Calculations with SevenNet-l3i5+D3(BJ) in SevenNet 0.13.0 gave the volume per atom, maximum zone-centre phonon frequency without LO shift and formation energy listed here for 11 crystals that contain calcium.

| crystal | structure | volume per atom (Å³) | max. phonon at Γ, no LO shift (cm⁻¹) | formation energy (eV/atom) |
|---|---|---|---|---|
| CaMg4O5 | Immm | 10.3 | 619 | −2.821 |
| Ca2TaAlO6 | P4/mmm | 11.7 | 815 | −3.081 |
| Ca2TaGaO6 | I4/m | 11.7 | 836 | −2.833 |
| BaCaTi2O6 | Imm2 | 12.2 | 784 | −3.167 |
| SrCaTiSnO6 | P4mm | 12.7 | 774 | −2.721 |
| Ca2ZrHfO6 | P4/mmm | 13.9 | 812 | −3.228 |
| Ba7CaHf8O24 | Pm-3m | 14.5 | 818 | −3.460 |
| CaLaScO4 | I4mm | 14.8 | 699 | −2.842 |
| CaSnO2 | P4mm | 17.6 | 428 | −2.022 |
| Ca4PdS6 | R-3c | 20.6 | 292 | −1.650 |
| BaCaSO | R3m | 21.9 | 339 | −2.414 |

As a tendency, crystals with a higher maximum zone-centre phonon frequency without LO shift showed a lower formation energy. One exception was Ca2TaGaO6: its maximum zone-centre phonon frequency without LO shift was higher than that of BaCaTi2O6 (836 cm⁻¹ against 784 cm⁻¹), yet its formation energy was higher (−2.833 eV/atom against −3.167 eV/atom). The maximum zone-centre phonon frequency without LO shift ranged from 292 cm⁻¹ for Ca4PdS6 to 836 cm⁻¹ for Ca2TaGaO6.